Below you will find 9 crystals that contain cadmium, together with their density and volume per atom. These numbers were calculated using the unnamed plane-wave code and PBE. The mean atomic mass is included for comparison. It follows from the formula rather than from the calculations.

```
crystal   structure  mean atomic mass (u)  density (g/cm³)  volume per atom (Å³)
Cd3AgF         Cmmm                    93             6.88                 22.39
Zn2CdS3        P3m1                    57             4.26                 22.02
CdP            Cmcm                    72             5.63                 21.13
Cd2S         P4/mmm                    86             4.02                 35.35
Cd4S         P6/mmm                    96             5.12                 31.27
Cd3HgTe4      P-4m2                   131             5.98                 36.37
Mg3CdS4      I4/mmm                    39             3.48                 18.71
Mg2CdSe3     I4/mmm                    66             5.03                 21.91
Cd3HgTe4      P-43m                   131             5.97                 36.42
```

- The highest density in this table is that of Cd3AgF, 6.88 g/cm³, while the lowest is that of Mg3CdS4, 3.48 g/cm³.
- As a rule, crystals with a higher mean atomic mass also have a higher density, though there are exceptions.
- Compare Cd2S with Mg2CdSe3. Although Cd2S has the higher mean atomic mass of the two (86 u and 66 u), its density of 4.02 g/cm³ is lower than the 5.03 g/cm³ of Mg2CdSe3.
- Although the atoms in Cd2S are heavier than those in Mg2CdSe3, Cd2S is less dense. This is because each atom has more room, 35.35 Å³ compared with 21.91 Å³, and density is mean atomic mass divided by volume per atom.
- Splitting the table in two is useful here: the 4 crystals that contain sulfur average 4.22 g/cm³ in density, and the others average 5.90 g/cm³.